# Formation energy, volume per atom and density of crystals that contain silver from calculation

Calculations with PBEsol in the unnamed plane-wave code provided the formation energy, volume per atom and density of the 14 crystals that contain silver listed here. The column with the mean atomic mass follows from the formula alone.

| crystal | formation energy (eV/atom) | volume per atom (Å³) | density (g/cm³) | mean atomic mass (u) |
|---|---|---|---|---|
| BaAgP (P6_3/mmc) | −0.78 | 25.036 | 6.106 | 92 |
| InAgAuSb (P3m1) | −0.09 | 22.451 | 10.011 | 135 |
| LiY3Mg3Ag2 (Amm2) | −0.08 | 23.330 | 4.447 | 62 |
| Al6Cu5Ag (Pmmm) | −0.14 | 13.612 | 5.972 | 49 |
| SrAg2 (Imma) | −0.27 | 24.514 | 6.850 | 101 |
| In3Ag (Immm) | 0.04 | 23.920 | 7.850 | 113 |
| AgSn3 (I4/mmm) | 0.06 | 23.888 | 8.063 | 116 |
| Sr2Mg3InAg2 (I4mm) | −0.14 | 24.985 | 4.808 | 72 |
| Ag3Au3Sn2 (R-3m) | −0.03 | 18.557 | 12.884 | 144 |
| TiAlAg2 (P4/mmm) | −0.06 | 16.214 | 7.440 | 73 |
| LaAg2 (P6/mmm) | −0.27 | 23.339 | 8.411 | 118 |
| Ag3SbO4 (R3c) | −0.51 | 14.945 | 7.074 | 64 |
| AgInTe2 (R3m) | −0.17 | 33.115 | 5.991 | 119 |
| InAg (C2/m) | 0.01 | 20.078 | 9.209 | 111 |

The highest density belongs to Ag3Au3Sn2 (12.884 g/cm³). The lowest belongs to LiY3Mg3Ag2 (4.447 g/cm³). As a tendency, the density is higher for the crystals with a higher mean atomic mass.

The tendency fails for AgInTe2 and TiAlAg2. Although AgInTe2 has the higher mean atomic mass, 119 u against 73 u, its density of 5.991 g/cm³ is lower than the 7.440 g/cm³ of TiAlAg2. Despite heavier atoms, AgInTe2 is less dense than TiAlAg2. The reason is the larger volume per atom in AgInTe2: 33.115 Å³, against 16.214 Å³.